Lattice parameter a and band gap of crystals of space group R3

The table below lists the lattice parameter a and band gap of 9 crystals of space group R3. All values were calculated with HSE06 in the unnamed plane-wave code.

\begin{tabular}{lrr}
\hline
crystal & a (Å) & band gap (eV) \\
\hline
Zn4Si3GeO12 & 4.8821 & 5.22 \\
Zn4SiGe3O12 & 4.9681 & 4.14 \\
YAl3O6 & 5.0121 & 6.93 \\
TiZn2GeO6 & 5.0432 & 4.39 \\
HfZn2SiO6 & 5.0547 & 5.35 \\
LiTaNbAgO6 & 5.3730 & 3.85 \\
LiNb2AgO6 & 5.3840 & 3.81 \\
Ru8SiGe7 & 6.8161 & 0.62 \\
Nb3V3CoRh & 6.8907 & 0.00 \\
\hline
\end{tabular}

The crystal with the largest band gap is YAl3O6 (6.93 eV), and the one with the smallest band gap is Nb3V3CoRh (0.00 eV). In this table, a larger band gap mostly comes with a smaller lattice parameter a. We should read this as a tendency, since not every pair of crystals follows it.

We can see an exception when we compare HfZn2SiO6 with Zn4SiGe3O12. HfZn2SiO6 has the larger band gap (5.35 eV against 4.14 eV), and yet its lattice parameter a of 5.0547 Å is larger than the 4.9681 Å of Zn4SiGe3O12. A second exception appears when we compare YAl3O6 with Zn4Si3GeO12. The band gap of YAl3O6 is 6.93 eV, against 5.22 eV for Zn4Si3GeO12, yet its lattice parameter a of 5.0121 Å is larger than the 4.8821 Å of Zn4Si3GeO12. The 3 crystals that contain niobium have a mean band gap of 2.55 eV, while the rest have a mean of 4.44 eV.

Calculations like these cannot show whether all of the crystals can be made, and some of them have so far existed only on paper.